Listed here are 15 crystals that contain tin together with their densities of states near the Fermi level, which were computed with revTPSS using VASP. Before these calculations, all structures were relaxed with r2SCAN. The mean atomic mass listed in the table is not a result of the calculations but follows directly from the chemical formula.

```
crystal            DOS within 0.2 eV of the Fermi level (states/eV per atom)  mean atomic mass (u)
SiSn (CsCl type)                                                       0.544                    73
CaSn (Cmcm)                                                            0.491                    79
Cs2SnPCl (P-6m2)                                                       0.489                    90
HfAg5Sn2 (Pmm2)                                                        0.416                   119
SiSn (I-4m2)                                                           0.408                    73
SnBiSbSe4 (R3m)                                                        0.389                   109
AlCu2Sn3 (Fmm2)                                                        0.371                    85
KSn2As2 (R-3m)                                                         0.348                    85
SiGe4Sn3 (R3)                                                          0.329                    84
NaSn2As2 (R-3m)                                                        0.317                    82
W2GeSn3 (Cm)                                                           0.277                   133
CuAu2Sn (Heusler)                                                      0.265                   144
MgCu4Sn (F-43m)                                                        0.155                    66
Na6ZnSn2 (C2/m)                                                        0.101                    49
ZrSnS4 (Cmmm)                                                          0.065                    56
```

Within this set, knowing the mean atomic mass of a crystal says little about its density of states near the Fermi level. The density of states near the Fermi level ranges from 0.065 states/eV per atom for ZrSnS4 up to 0.544 states/eV per atom for SiSn (CsCl type).